The band gap and formation energy of crystals of space group P3m1 from calculation

I calculated the band gap and formation energy of 6 crystals of space group P3m1 with r2SCAN, using VASP, and collect the results in the table below. Unlike the other columns, the mean atomic mass is not a result of the calculations but is fixed by the formula.

| crystal | mean atomic mass (u) | band gap (eV) | formation energy (eV/atom) |
|---|---|---|---|
| Al2Ga4As3N3 | 50.0 | 0.0 | -0.410 |
| Ga6As5P | 68.7 | 1.0 | -0.452 |
| CoNi3Cu8Ag4 | 73.4 | 0.0 | 0.186 |
| AlIn2As3 | 80.2 | 0.7 | -0.449 |
| Cd8TeSe4S3 | 89.9 | 1.2 | -0.733 |
| CuAgAu3Sn3 | 139.8 | 0.0 | -0.046 |

The formation energy and the band gap broadly run against each other in this table. A higher formation energy usually comes with a smaller band gap.